**Films that contain magnesium: band gap, electron affinity and ionisation energy**

The table below lists the band gap, electron affinity and ionisation energy of 7 films that contain magnesium, all calculated with LDA in CP2K 2026.2. The crystal structures used here had been relaxed beforehand with HSE06.

```
crystal           crystal structure    film  band gap (eV)  electron affinity (eV)  ionisation energy (eV)
MgHgTe2(110)                  I-42d  13.7 Å          1.221                     4.3                    5.51
MgTe(11-20)               NiAs type   8.4 Å          1.455                     4.7                    6.14
Mg2CdSeS2(010)               Cmc2_1   7.1 Å          2.349                     4.0                    6.35
Mg3N2(10-10)               P6_3/mmc   6.0 Å          0.553                     3.1                    3.67
MgVO3(010)                     Cmcm  10.1 Å          0.590                     3.9                    4.51
Mg2ZnCdO4(11-20)               P3m1   6.7 Å          1.510                     4.4                    5.87
MgNiO3(0001)                    R-3   4.5 Å          1.254                     3.2                    4.48
```

- Of all the crystals in the table, MgTe(11-20) has the largest electron affinity at 4.7 eV, while Mg3N2(10-10) has the smallest at 3.1 eV.
- Crystals with a larger electron affinity mostly have a higher ionisation energy as well, although the trend is not strict.
- The tendency does not hold for Mg2ZnCdO4(11-20) and Mg2CdSeS2(010). Although the electron affinity of Mg2ZnCdO4(11-20) is larger (4.4 eV against 4.0 eV), its ionisation energy is lower than that of Mg2CdSeS2(010) (5.87 eV against 6.35 eV).